Lattice parameter a and band gap of crystals of space group P6_422

This table lists the lattice parameter a and band gap of 8 crystals of space group P6_422. The values were calculated with LDA in CP2K 2026.2. Unlike the other values, the mean atomic mass is not a result of the calculations. It is taken from the formula.

```
crystal   a (Å)  band gap (eV)  mean atomic mass (u)
ZnSe     3.9173           0.63                 72.18
SiO2     5.0190           6.99                 20.03
AlPO4    5.0895           5.51                 20.33
ZnTe     4.2385           0.57                 96.49
TiO2     5.6456           3.40                 26.62
CrSi2    4.3255           0.32                 36.06
VSi2     4.4930           0.00                 35.70
MgTe     4.4180           1.55                 75.95
```

The mean atomic mass and the lattice parameter a seem to move in opposite directions. There may be exceptions to this. Comparing TiO2 and SiO2 shows an exception. The mean atomic mass is higher for TiO2 (26.62 u) than for SiO2 (20.03 u). The lattice parameter a, however, is larger for TiO2 (5.6456 Å) than for SiO2 (5.0190 Å).